**Calculated band gap and volume per atom for crystals that contain barium**

This table contains calculated values of band gap and volume per atom for 16 crystals that contain barium. The calculations used r2SCAN and were carried out in the unnamed plane-wave code.

| crystal | band gap (eV) | volume per atom (Å³) |
|---|---|---|
| BaSn2 (Pnma) | 0.27 | 37.286 |
| Ba3ZnN2O (P4/mmm) | 0.67 | 22.093 |
| BaZnAsF (P4/nmm) | 0.59 | 21.428 |
| BaTiS2O (P4/mmm) | 0.55 | 19.256 |
| Ba3Au2O6 (I4/mmm) | 0.00 | 16.934 |
| Ba3SiO5 (I4/mcm) | 4.01 | 16.682 |
| BaPbO3 (cubic perovskite) | 0.00 | 15.820 |
| BaPbO3 (Imma) | 0.29 | 15.788 |
| Ba2TaInO6 (Fm-3m) | 4.80 | 14.319 |
| Ba2FeBiO6 (Fm-3m) | 0.00 | 14.221 |
| Ba2NaRuO6 (Fm-3m) | 0.00 | 14.028 |
| Ba4Hf2TiNbO12 (I4/mmm) | 0.00 | 13.956 |
| Ba2HfTiO6 (Fm-3m) | 2.90 | 13.604 |
| Ba3Ti2SnO9 (P-3m1) | 2.89 | 13.181 |
| BaNb2Al2Pb3O12 (I4mm) | 1.40 | 12.397 |
| BaNaTi2O6 (P4/mmm) | 0.00 | 12.172 |

Of all entries, BaSn2 has the largest volume per atom, 37.286 Å³, and BaNaTi2O6 the smallest, 12.172 Å³. The values of volume per atom and band gap in the table are not related in a clear way.